Films that contain selenium and their electron affinity, band gap and mean nearest-neighbour distance

Below are 16 films that contain selenium. For each, the electron affinity, band gap and mean nearest-neighbour distance are given. The values come from PBE calculations in GPAW.

```
crystal            crystal structure                     film  electron affinity (eV)  band gap (eV)  mean nearest-neighbour distance (Å)
Li4SeS(11-20)                   R-3m                    6.2 Å                    2.27           2.97                                 2.44
Si5Se2O8(001)                      –   9 Å, Se at the surface                    4.05           2.39                                 1.70
Cd4SeS3(010)                      Cm                    8.5 Å                    4.28           1.74                                 2.52
BaSe(110)                  rock salt                   14.1 Å                    2.19           1.71                                 3.22
ZnSe(110)                          –  12 Å, Se at the surface                    4.04           1.65                                 2.44
Pb2SeS(110)                   P4/mmm                    6.1 Å                    3.01           1.43                                 2.74
SnPb2SeS2(11-20)                P3m1                    4.3 Å                    3.23           1.42                                 2.70
GeSe2(110)                     I-42d                   15.0 Å                    4.72           1.41                                 2.35
BeCd2Se2S(010)                  Imm2                   12.3 Å                    4.04           1.38                                 2.35
Cd7Se2S5(110)                      –  15 Å, Se at the surface                    4.51           1.23                                 2.54
ZnHgTeSe(11-20)                  R3m                    6.6 Å                    4.16           1.16                                 2.57
LiGaSe2(11-20)                   R3m                   10.1 Å                    4.58           1.02                                 2.39
Hg2TeSe(11-20)                  P3m1                    9.1 Å                    4.53           0.78                                 2.70
ZrHfSe4(010)                  P2_1/m                    5.9 Å                    4.41           0.60                                 2.60
TaNbSe3(010)                  P2_1/m                    5.2 Å                    4.28           0.39                                 2.53
NaCr2HgSe4(11-20)                  –   8 Å, Hg at the surface                    4.94           0.17                                 2.60
```

The electron affinity and the band gap tend to move in opposite directions. A larger electron affinity usually comes with a smaller band gap. An exception: GeSe2(110) has a larger electron affinity than TaNbSe3(010) (4.72 eV against 4.28 eV). Its band gap is larger all the same (1.41 eV against 0.39 eV). The tendency also fails for Si5Se2O8(001) compared with Pb2SeS(110). Si5Se2O8(001) has the larger electron affinity (4.05 eV against 3.01 eV). Its band gap is nevertheless larger (2.39 eV against 1.43 eV).